This table covers 11 crystals of space group P2_1. The columns give lattice parameter b and lattice parameter a, calculated with LDA in VASP 6.6.1.

```
crystal      b (Å)  a (Å)
SiSn        6.9279  6.249
Zn2SiGeN4   5.0649  5.307
SiC         5.7977  4.488
TiSiN2O     4.9911  5.557
Pt2SiGe     4.6129  4.892
Ni2SiGe     4.4908  4.546
SiGe        6.7631  5.775
AlGaInN3    5.2370  5.618
Pd4Ge2SnPb  6.2331  6.276
NiPdPt2Ge4  6.0009  5.581
NiRuSi2     4.5797  4.536
```

A larger lattice parameter b mostly goes with a larger lattice parameter a. SiC and TiSiN2O break the trend. The lattice parameter b is larger for SiC (5.7977 Å) than for TiSiN2O (4.9911 Å). The lattice parameter a is smaller for SiC (4.488 Å) than for TiSiN2O (5.557 Å). 8 crystals contain silicon. Their mean lattice parameter a is 5.169 Å. For the others it is 5.825 Å.